### Point defects in crystals that contain tin: defect formation energy, maximum shift of a host atom and outward shift of the neighbours

The table below lists the defect formation energy, maximum shift of a host atom and outward shift of the neighbours of 9 point defects in crystals that contain tin, all calculated with r2SCAN+D3(BJ) in VASP 6.6.1.

```
crystal    crystal structure                                               defect  defect formation energy (eV)  max. shift of a host atom (Å)  mean outward shift of neighbours (Å)
ZrSnSe4                 P2/m                         Sn vacancy, cell of 23 atoms                          3.69                            0.8                                -0.252
CdSn5O6                 Pmm2            O vacancy (site 4 of 4), cell of 23 atoms                          3.58                            0.5                                -0.119
Sn2TeSeS2               P3m1  Sn vacancy (next to 3 S and 3 Se), cell of 23 atoms                          3.17                            1.7                                -0.031
GeSnSe3S                P3m1                          S vacancy, cell of 23 atoms                          1.98                            0.6                                 0.015
PtSn3Se8                P2/m           Se vacancy (site 3 of 4), cell of 23 atoms                          1.70                            0.6                                 0.035
HfSnS4                  P3m1            S vacancy (site 3 of 4), cell of 23 atoms                          4.63                            0.1                                 0.061
MgSn3O4                 I4mm    Mg-on-Sn antisite (site 2 of 2), cell of 32 atoms                         -2.11                            0.1                                 0.067
TiSnTe2S2               P3m1    Te-on-S antisite (next to 3 Sn), cell of 24 atoms                          0.73                            0.1                                 0.071
GeSnSe4                P-3m1                  Se-on-Ge antisite, cell of 24 atoms                          0.96                            0.1                                 0.078
```

Among the crystals in the table, the Se-on-Ge antisite in GeSnSe4 has the largest outward shift of the neighbours, at 0.078 Å, and the Sn vacancy in ZrSnSe4 the smallest, at -0.252 Å. The maximum shift of a host atom and the outward shift of the neighbours tend to move in opposite directions: most crystals with a larger maximum shift of a host atom have a smaller outward shift of the neighbours. A case that does not fit is that of the S vacancy in GeSnSe3S and the O vacancy in CdSn5O6. The maximum shift of a host atom is 0.6 Å for the S vacancy in GeSnSe3S and 0.5 Å for the O vacancy in CdSn5O6, and the outward shift of the neighbours is 0.015 Å and -0.119 Å, so the crystal with the larger maximum shift of a host atom here has the larger outward shift of the neighbours.